The following table gives the formation energy and net spin moment per atom for 11 crystals that contain niobium. These values come from PBE calculations carried out in VASP. The column of mean atomic mass is determined by the formula, not by the calculations.

\begin{tabular}{lrrr}
\hline
crystal & formation energy (eV/atom) & net moment per atom (μB) & mean atomic mass (u) \\
\hline
TaNbMn4 (Amm2) & -0.180 & 0.00 & 82.27 \\
NbVSe4 (Cmmm) & -0.597 & 0.25 & 76.62 \\
Nb2MnNi6As4 (Pmn2\_1) & -0.253 & 0.00 & 68.66 \\
Nb2Co3Si (P6\_3/mmc) & -0.455 & 0.00 & 65.12 \\
Nb7Mn6B8 (P6/m) & -0.560 & 0.03 & 50.78 \\
NbFeSn2O6 (Pmm2) & -1.706 & 0.50 & 48.22 \\
NbMnBC (Pnma) & -0.174 & 0.00 & 42.67 \\
NbMo3O8 (P2/m) & -1.971 & 0.57 & 42.40 \\
Ti2TaNbO8 (C222) & -2.833 & 0.12 & 41.47 \\
Nb3Be7Ni4 (Cmcm) & -0.233 & 0.00 & 41.18 \\
NbV2O6 (P-3m1) & -2.232 & 0.33 & 32.31 \\
\hline
\end{tabular}

For the 4 crystals that contain oxygen, the mean net spin moment per atom is 0.38 μB. The remaining crystals average 0.04 μB. Crystals with a higher formation energy tend to have a smaller net spin moment per atom. Compared with Ti2TaNbO8, NbFeSn2O6 has a higher formation energy (-1.706 eV/atom against -2.833 eV/atom) but a larger net spin moment per atom (0.50 μB against 0.12 μB), contrary to the trend.